Crystals that contain oxygen: net spin moments per atom

Here are 11 crystals that contain oxygen with their net spin moments per atom. The values were calculated with PBEsol, using Quantum ESPRESSO. The structures were not relaxed with the same method. That step had been done with PBE beforehand. The mean atomic mass column did not need any calculation, since it comes straight from the chemical formula.

```
crystal            mean atomic mass (u)  net moment per atom (μB)
VPO4 (Cmcm)                          24                      0.33
LiMoP2O8 (P3)                        24                      0.08
Mg3NiO4 (Pm-3m)                      24                      0.00
TiVO4 (I-4m2)                        27                      0.16
TiCo3O6 (R3)                         32                      0.30
HfTi2NbO8 (Pm)                       41                      0.05
Sr3CdFe2O6 (C2/m)                    49                      0.55
TiTaO4 (I-4m2)                       49                      0.13
SrLaCoO4 (Cmcm)                      50                      0.17
Ba2LaIrO6 (R-3)                      70                      0.20
CrHg2O4 (I4/mmm)                     74                      0.14
```

In this table the net spin moment per atom and the mean atomic mass show no clear relation to each other. Sr3CdFe2O6 has the largest net spin moment per atom in the table, at 0.55 μB. The smallest net spin moment per atom belongs to Mg3NiO4, at 0.00 μB.